## Data for films that contain tantalum: density of states near the Fermi level and work function

This table contains calculated density of states near the Fermi level and work function for 10 films that contain tantalum. Method: HSE06. Code: the unnamed code. The geometries were taken from a prior relaxation with PBEsol.

| crystal | film | DOS within 0.2 eV of the Fermi level (states/eV per atom) | work function (eV) |
|---|---|---|---|
| Ta5CoMo4(110) | 9 Å, Co at the surface | 0.61 | 4.789 |
| Ti10Ta5Bi3Sb2(110) | 12 Å, Sb at the surface | 0.53 | 4.271 |
| Ta10CoPtMo8(110) | 9 Å, Pt at the surface | 0.53 | 4.830 |
| Ti2TaBi(110) | 12 Å, Bi at the surface | 0.52 | 4.213 |
| TiTaAl2Ag4(110) | 8 Å, Ta at the surface | 0.48 | 4.474 |
| Ta6Al7(10-11) | 13 Å, Al at the surface | 0.47 | 3.989 |
| Ta18Al19Ge2(10-11) | 13 Å, Ge at the surface | 0.46 | 3.906 |
| Hf13Ta2Si10(101) | 8 Å, Ta at the surface | 0.46 | 4.021 |
| Ta18Al19Ga2(10-11) | 13 Å, Ga at the surface | 0.44 | 3.954 |
| Ta18Al19Si2(10-11) | 13 Å, Si at the surface | 0.44 | 3.915 |

A larger work function mostly goes with a higher density of states near the Fermi level in these crystals. Counter to this, Ta18Al19Ga2(10-11) combines a larger work function than Ta18Al19Ge2(10-11) (3.954 eV against 3.906 eV) with a lower density of states near the Fermi level (0.44 states/eV per atom against 0.46 states/eV per atom).

For the 5 members that contain aluminium, the mean work function is 4.048 eV. For all other members it is 4.425 eV. Extremes of work function: maximum 4.830 eV (Ta10CoPtMo8(110)), minimum 3.906 eV (Ta18Al19Ge2(10-11)).